Calculations with PBE in CP2K 2026.2 gave the density, mean nearest-neighbour distance and formation energy for 8 crystals of space group C2, which are tabulated below.

```
crystal     density (g/cm³)  mean nearest-neighbour distance (Å)  formation energy (eV/atom)
In3Cu7                 8.61                                2.656                      0.0761
Lu3YMg2                6.52                                3.361                      0.0685
In3Ag7                 9.42                                2.950                     −0.0305
ZrNiSi2Ge2             6.00                                2.605                     −0.0806
In3Au7                14.77                                2.902                     −0.1081
Ti2Si3Ge               4.77                                2.568                     −0.4912
ScInSi2O7              4.08                                1.730                     −2.6345
HfV2O6                 3.37                                1.801                     −2.6543
```

The formation energy ranged from −2.6543 eV/atom for HfV2O6 to 0.0761 eV/atom for In3Cu7. A larger mean nearest-neighbour distance was, as a rule, accompanied by a higher formation energy.

One deviation concerned In3Ag7 and In3Cu7. Although In3Ag7 had the larger mean nearest-neighbour distance, with 2.950 Å against 2.656 Å, its formation energy (−0.0305 eV/atom) was lower than that of In3Cu7 (0.0761 eV/atom). In the series In3Cu7 0.0761 eV/atom, In3Ag7 −0.0305 eV/atom, In3Au7 −0.1081 eV/atom, where only one element changed down its group, the formation energy dropped with each step.